For this exercise I calculated the surface energy, mean nearest-neighbour distance and band gap of 10 films that contain phosphorus with HSE06, running VASP, and collected the results in the table below.

```
crystal             crystal structure    film  surface energy (J/m²)  mean nearest-neighbour distance (Å)  band gap (eV)
AlBPN(11-20)                     P3m1   6.3 Å                    1.4                                 1.69          2.759
Al4GaAsP4(010)                     Cm   5.8 Å                    1.0                                 2.35          1.104
Al2AsP(100)                    Pmn2_1   9.8 Å                    0.8                                 2.36          2.444
AlInP2(110)                     I-42d   6.0 Å                    0.9                                 2.38          1.404
AlGa2As2P(010)                   Imm2   5.9 Å                    0.7                                 2.39          1.054
Ga2In3P5(100)                   I-4m2   6.0 Å                    0.8                                 2.45          1.063
Al4Sb2AsP(010)                     Cm  10.4 Å                    0.7                                 2.45          1.268
Al3Ga3Sb2As3P(010)                 Cm  18.4 Å                    0.6                                 2.45          1.338
SrZn2P2(11-20)                  P-3m1   6.1 Å                    0.7                                 2.52          1.536
KZnP(11-20)                  P6_3/mmc   4.0 Å                    0.5                                 2.53          1.902
```

As a rule, where the mean nearest-neighbour distance is larger, the surface energy is lower. Among the exceptions I count Ga2In3P5(100) and AlGa2As2P(010). Here the crystal with the larger mean nearest-neighbour distance, Ga2In3P5(100) (2.45 Å against 2.39 Å), has the higher surface energy (0.8 J/m² against 0.7 J/m²). Of all entries, AlBPN(11-20) has the highest surface energy, at 1.4 J/m², and KZnP(11-20) the lowest, at 0.5 J/m².